# Calculated ionisation energy and minimum direct gap for films with (11-20) faces

I ran PBE+D3(BJ) calculations in GPAW 26.7.0 on 8 films with (11-20) faces, and the table below collects their ionisation energy and minimum direct gap. All calculations start from structures relaxed with PBE.

<table>
<tr><th>crystal</th><th>crystal structure</th><th>film</th><th>ionisation energy (eV)</th><th>minimum direct gap (eV)</th></tr>
<tr><td>Al3As2P(11-20)</td><td>P3m1</td><td>6.0 Å</td><td>5.41</td><td>0.45</td></tr>
<tr><td>ZnCdO2(11-20)</td><td>R3m</td><td>5.1 Å</td><td>5.68</td><td>1.10</td></tr>
<tr><td>Li4IN(11-20)</td><td>R-3m</td><td>5.8 Å</td><td>3.25</td><td>1.75</td></tr>
<tr><td>MgCd2Te3(11-20)</td><td>P3m1</td><td>7.0 Å</td><td>5.41</td><td>1.80</td></tr>
<tr><td>MgZnSe2(11-20)</td><td>P3m1</td><td>8.3 Å</td><td>6.09</td><td>2.37</td></tr>
<tr><td>ZnCdTe2(11-20)</td><td>P3m1</td><td>4.5 Å</td><td>5.62</td><td>2.38</td></tr>
<tr><td>Mg2SeS(11-20)</td><td>P3m1</td><td>10.3 Å</td><td>6.30</td><td>2.88</td></tr>
<tr><td>CaClF(11-20)</td><td>P6_3/mmc</td><td>7.8 Å</td><td>7.06</td><td>5.26</td></tr>
</table>

I find the highest ionisation energy for CaClF(11-20) (7.06 eV) and the lowest for Li4IN(11-20) (3.25 eV). Where the ionisation energy is higher, the minimum direct gap is usually larger too. ZnCdO2(11-20) and MgCd2Te3(11-20) do not fit the tendency. With 5.68 eV against 5.41 eV, ZnCdO2(11-20) has the higher ionisation energy, while its minimum direct gap of 1.10 eV is smaller than the 1.80 eV of MgCd2Te3(11-20).